I ran PBE calculations in VASP for 11 crystals that contain fluorine, and the table below gives the volume per atom and density that came out of them. Unlike the other columns, the mean atomic mass was not calculated but simply taken from the formula.

| crystal | structure | volume per atom (Å³) | mean atomic mass (u) | density (g/cm³) |
|---|---|---|---|---|
| Bi3F | Fm-3m | 26.38 | 161.5 | 10.2 |
| Hf3Ta2F | P4/mmm | 18.81 | 152.7 | 13.5 |
| Lu3Hf2F | P4/mmm | 22.98 | 150.1 | 10.8 |
| NaWF3 | P6/mmm | 22.11 | 52.8 | 4.0 |
| CuGe2F4 | P-4m2 | 13.58 | 40.7 | 5.0 |
| CuF2 | CdI2 type | 14.11 | 33.8 | 4.0 |
| Sc2F3 | P6_3/mmc | 14.37 | 29.4 | 3.4 |
| K3CoF6 | Fm-3m | 16.55 | 29.0 | 2.9 |
| Al3Si2F | I4/mmm | 19.65 | 26.0 | 2.2 |
| LiF3 | Im-3m | 10.58 | 16.0 | 2.5 |
| Li2F | rutile | 14.11 | 11.0 | 1.3 |

- The density and the mean atomic mass broadly go together here, so that a higher density usually comes with a higher mean atomic mass.
- Not every pair fits, though. Hf3Ta2F has a density of 13.5 g/cm³ and Bi3F one of 10.2 g/cm³, so Hf3Ta2F is the one with the higher density, and still its mean atomic mass of 152.7 u is lower than the 161.5 u of Bi3F.
- Bi3F is the less dense of the two even though its atoms are heavier, because they take up more room, 26.38 Å³ per atom against 18.81 Å³ for Hf3Ta2F. Since density is the mean atomic mass divided by the volume per atom, this accounts for it entirely.
- Of all the crystals in the table, Hf3Ta2F has the highest density, at 13.5 g/cm³, while Li2F has the lowest, at 1.3 g/cm³.